**On the Fermi velocity and density of states near the Fermi level of crystals of four elements**

We consider here 8 crystals of four elements, whose Fermi velocity and density of states near the Fermi level were computed with LDA in CP2K and are listed in the table that follows.

```
crystal          mean Fermi velocity (×10⁵ m/s)  DOS within 0.2 eV of the Fermi level (states/eV per atom)
InBAsN (R3m)                               10.0                                                      0.032
InBSbP (Pmm2)                               6.9                                                      0.431
InBSbAs (Pmm2)                              6.8                                                      0.460
CdHgTeSe (R3m)                              5.6                                                      0.506
TiVSiGe (Pm)                                3.4                                                      0.642
VSiBC (R3m)                                 3.3                                                      0.450
ScCoTeSe (P3m1)                             2.9                                                      0.778
CoNiPI (P3m1)                               2.8                                                      0.744
```

Taken as a whole, the table shows the Fermi velocity decreasing as the density of states near the Fermi level increases, albeit not in every case. Compare CdHgTeSe with VSiBC. With 0.506 states/eV per atom against 0.450 states/eV per atom, CdHgTeSe has a higher density of states near the Fermi level, yet its Fermi velocity of 5.6 ×10⁵ m/s is higher than the 3.3 ×10⁵ m/s of VSiBC.

A mean density of states near the Fermi level of 0.343 states/eV per atom is found for the 4 crystals that contain boron, and one of 0.667 states/eV per atom for the remaining crystals. The extremes of density of states near the Fermi level are found in ScCoTeSe (0.778 states/eV per atom) and InBAsN (0.032 states/eV per atom). Whether each of these crystals can be prepared is not something these calculations can establish, and a number of them exist only in theory.